This table gives the mean nearest-neighbour distance, electron affinity and surface energy of 6 films with (100) faces. The values are results of calculations with r2SCAN in the unnamed plane-wave code.

```
crystal,crystal structure,film,mean nearest-neighbour distance (Å),electron affinity (eV),surface energy (J/m²)
MgGa2SiN4(100),I-42m,6.8 Å,1.8097,5.889,3.52
HfGeSe(100),P4/nmm,11.1 Å,2.6801,4.384,1.27
Al4GaP5(100),Imm2,7.8 Å,2.3293,4.185,1.01
ZrHfO4(100),P2_1,10.2 Å,2.0363,3.498,1.80
Ga2O3(100),Pbcn,11.0 Å,1.9055,3.851,1.36
HfO2(100),P4_2/nmc,19.5 Å,2.0433,1.590,1.43
```

The electron affinity reaches its maximum for MgGa2SiN4(100) and its minimum for HfO2(100). The two values are 5.889 eV and 1.590 eV. Knowing the electron affinity of a crystal in this table does not tell us much about its mean nearest-neighbour distance. The mean electron affinity is 2.980 eV among the 3 crystals that contain oxygen. It is 4.819 eV among all other entries.